Calculations with PBEsol in VASP 6.6.1 gave the band gap, linear thermal expansion coefficient at 300 K, Debye temperature and lattice parameter c of 6 crystals of space group P31m that contain nitrogen. These values are collected in the table.

| crystal | band gap (eV) | linear thermal expansion at 300 K (×10⁻⁶/K) | elastic Debye temperature (K) | c (Å) |
|---|---|---|---|---|
| AlB5N6 | 4.9 | 2.05 | 1560.2 | 4.30 |
| Al6P5N | 1.4 | 2.89 | 559.5 | 6.09 |
| Al5BN6 | 4.4 | 2.97 | 990.7 | 4.83 |
| Al6PN5 | 3.1 | 3.48 | 811.8 | 5.17 |
| Al6As5N | 0.7 | 3.75 | 411.2 | 6.29 |
| Al6AsN5 | 2.7 | 3.83 | 742.5 | 5.20 |

AlB5N6 has the highest Debye temperature in the table, at 1560.2 K. Al6As5N has the lowest, at 411.2 K. Ranking by band gap gives exactly the ranking by Debye temperature. PBEsol usually gives band gaps below the measured values.